# Table of layer spacing, mean nearest-neighbour distance, density of states near the Fermi level and energy above the bulk for sheets that contain molybdenum

The table below lists layer spacing, mean nearest-neighbour distance, density of states near the Fermi level and energy above the bulk for 6 sheets that contain molybdenum, calculated with PBE+D3(BJ) in GPAW.

```
crystal         form  layer spacing (Å)  mean nearest-neighbour distance (Å)  DOS within 0.2 eV of the Fermi level (states/eV per atom)  energy above the bulk (J/m²)
W3MoTe7S    2 layers             13.411                                2.678                                                       0.28                         0.576
MoTe2       3 layers              6.632                                2.724                                                       0.32                         0.616
NbMo2Se3S3  2 layers              6.078                                2.450                                                       0.44                         0.638
ZrMoTe2Se2  2 layers              7.097                                2.655                                                       0.48                         0.505
TiMoS4      2 layers              5.846                                2.401                                                       0.55                         0.594
TaMoSe4     2 layers              6.240                                2.554                                                       0.60                         0.646
```

The table shows a tendency for mean nearest-neighbour distance to be larger where layer spacing is larger. Compare W3MoTe7S and MoTe2: W3MoTe7S has the larger layer spacing (13.411 Å, 6.632 Å), yet its mean nearest-neighbour distance of 2.678 Å is smaller than that of MoTe2, 2.724 Å.